The table lists the defect formation energy and gap between filled and empty levels of 13 oxygen vacancies. All values were calculated with PBEsol in VASP 6.6.1.

```
crystal	crystal structure	defect	defect formation energy (eV)	gap between filled and empty levels (eV)
BaTiO3	R3m	O vacancy, cell of 34 atoms	5.12	0.00
SrTiO3	P6_3/mmc	O vacancy (6-fold site), cell of 29 atoms	4.97	0.00
K2TaNbO6	Pm	O vacancy (site 1 of 5), cell of 29 atoms	5.77	0.00
V2NiTe2O10	P-1	O vacancy (next to 1 Te and 2 V), cell of 29 atoms	3.08	0.60
NbGa2SbO8	Cm	O vacancy (site 8 of 8), cell of 35 atoms	5.29	1.02
Mg2ZnO3	P-3m1	O vacancy (next to 6 Mg), cell of 23 atoms	6.82	1.04
Ba2TiSnO6	Amm2	O vacancy (next to 1 Sn and 1 Ti), cell of 29 atoms	4.30	1.18
Sc3Zn2InO8	Cm	O vacancy (site 5 of 8), cell of 27 atoms	4.25	1.48
ZnO	P4_2/mnm	O vacancy, +3% biaxial strain in the (001) plane, cell of 31 atoms	3.91	1.57
SnSiO4	P-42_1m	O vacancy (3-fold site), cell of 23 atoms	4.31	1.79
Y2Hf2O7	C2/m	O vacancy (4-fold site), cell of 32 atoms	6.70	1.94
MgZnGe2O6	R3	O vacancy (4-fold site), cell of 39 atoms	4.73	2.35
SiO2	P1	O vacancy (site 3 of 8), cell of 23 atoms	5.62	5.05
```

No clear tendency connects the defect formation energy with the gap between filled and empty levels in these crystals. Split the table into the 3 crystals that contain titanium and the rest. The mean gap between filled and empty levels is 0.39 eV for the first group and 1.68 eV for the second. All defects are neutral. Atoms are exchanged with the pure elements.